## Computed values of Young's modulus and lattice parameter b for crystals of space group Cmcm

The table below lists the Young's modulus and lattice parameter b of 6 crystals of space group Cmcm, as I calculated them with r2SCAN+rVV10 in the unnamed code. The column with the mean atomic mass is taken from the formula, not from the calculations.

\begin{tabular}{lrrr}
\hline
crystal & mean atomic mass (u) & Young's modulus (GPa) & b (Å) \\
\hline
PbGeO3 & 66 & 180 & 10.9999 \\
SnPbO3 & 75 & 135 & 11.0139 \\
SiPbO3 & 57 & 200 & 11.0898 \\
HfTe5 & 136 & 31 & 14.7269 \\
ZrTe5 & 122 & 30 & 14.7712 \\
MoSe3 & 83 & 63 & 16.5098 \\
\hline
\end{tabular}

The Young's modulus of SiPbO3, 200 GPa, is the highest in the table, and that of ZrTe5, 30 GPa, is the lowest. As a rule, the Young's modulus falls as the mean atomic mass rises in this table, though not in every case. One deviation concerns HfTe5 and ZrTe5: with 136 u against 122 u, HfTe5 has the higher mean atomic mass, yet its Young's modulus, 31 GPa, is higher than the 30 GPa of ZrTe5. Separating out the 3 crystals that contain lead gives a mean Young's modulus of 172 GPa for them and 41 GPa for the rest.